We look at 8 films that contain sulfur. Their ionisation energy, electron affinity and band gap were calculated with HSE06@PBE. The code was GPAW 26.7.0. These calculations start from structures relaxed with PBE.

| crystal | crystal structure | film | ionisation energy (eV) | electron affinity (eV) | band gap (eV) |
|---|---|---|---|---|---|
| SnPbSeS(11-20) | R3m | 6.4 Å | 4.68 | 3.8 | 0.83 |
| PbS(001) | rock salt | 18.1 Å | 4.83 | 3.3 | 1.56 |
| Ge5Te4S(010) | Cm | 4.2 Å | 5.00 | 3.8 | 1.24 |
| Ge4SnTe4S(010) | Cm | 8.4 Å | 5.05 | 3.8 | 1.24 |
| SrLiSbS3(001) | P2_1/c | 12.1 Å | 5.47 | 2.9 | 2.55 |
| Zn3Te2S(010) | Cm | 6.3 Å | 5.79 | 3.4 | 2.39 |
| Zn2CdSe2S(010) | Cm | 4.1 Å | 6.60 | 3.4 | 3.23 |
| Zn3CdS4(11-20) | P3m1 | 9.8 Å | 6.89 | 3.7 | 3.19 |

Sort the crystals by ionisation energy. The band gap then mostly rises along the list. So a higher ionisation energy tends to go with a larger band gap. The tendency does not hold for Ge4SnTe4S(010) and PbS(001). The ionisation energy is 5.05 eV for Ge4SnTe4S(010) and 4.83 eV for PbS(001). The band gap is 1.24 eV for Ge4SnTe4S(010) and 1.56 eV for PbS(001), so smaller for Ge4SnTe4S(010).

The ionisation energy ranges from 4.68 eV for SnPbSeS(11-20) to 6.89 eV for Zn3CdS4(11-20). Split the table in two. The 3 crystals that contain zinc have a mean ionisation energy of 6.43 eV. The rest have a mean of 5.01 eV.